The calculations used LDA as implemented in FLEUR. They were carried out for 8 crystals of space group R-3m. The table gives the resulting densities of states near the Fermi level. Structures were not relaxed in this step. They had been relaxed beforehand with PBEsol. The column of mean atomic mass was not calculated. It is derived from each formula.

| crystal | DOS within 0.2 eV of the Fermi level (states/eV per atom) | mean atomic mass (u) |
|---|---|---|
| ZnPbTe2 | 0.217 | 132 |
| ZrNb3C4 | 0.325 | 52 |
| Sr2InTlHg4 | 0.487 | 162 |
| NiCu3 | 0.514 | 62 |
| Nb2SiC | 0.672 | 56 |
| NbMo4 | 0.848 | 95 |
| CaLa2HfZn4 | 0.962 | 95 |
| CoNiCu4 | 1.215 | 62 |

In this table, the mean atomic mass does not follow the density of states near the Fermi level in any clear way. Sorted by density of states near the Fermi level, the table starts with ZnPbTe2 at 0.217 states/eV per atom. It ends with CoNiCu4 at 1.215 states/eV per atom.